Here we have calculated the net spin moment per atom and band gap on the k-point mesh for 8 crystals that contain sodium, using PBE+U as the method and VASP 6.6.1 as the program, and collected the results in a table. Zero stands for any gap under 0.1 eV. The mean atomic mass is listed only for comparison, since it can be found from the formula without any calculation.

```
crystal      structure  net moment per atom (μB)  gap on the k-point mesh (eV)  mean atomic mass (u)
Na3Li3CoO4      P6_3mc                       0.3                           2.2                 19.34
NaMnF5            C2/c                       0.4                           1.0                 24.70
K4Na5Fe3F18      P-3m1                       0.5                           3.6                 26.03
Na2Cr3FeO8        C2/m                       0.9                           0.5                 27.56
Na2Mn5O10          P-1                       1.0                           0.0                 28.27
Na2Mn3RuO8      P6_3mc                       1.1                           0.0                 31.42
NaSrCrO3          Cmce                       0.5                           0.8                 35.10
Na3Fe2BiO6        C2/m                       0.0                           2.1                 40.47
```

Reading down the column, we find that the net spin moment per atom is largest for Na2Mn3RuO8, at 1.1 μB, and smallest for Na3Fe2BiO6, at 0.0 μB. There is a clear inverse trend between the net spin moment per atom and the band gap on the k-point mesh. On the whole, the crystals with a larger net spin moment per atom show a smaller band gap on the k-point mesh. An exception can be found in K4Na5Fe3F18 and Na3Fe2BiO6. With 0.5 μB, K4Na5Fe3F18 has a larger net spin moment per atom than Na3Fe2BiO6 with 0.0 μB, yet its band gap on the k-point mesh (3.6 eV) is larger than the band gap on the k-point mesh of Na3Fe2BiO6 (2.1 eV). Averaged over the 3 crystals that contain manganese, the net spin moment per atom is 0.8 μB. For all the other crystals, the average is 0.4 μB.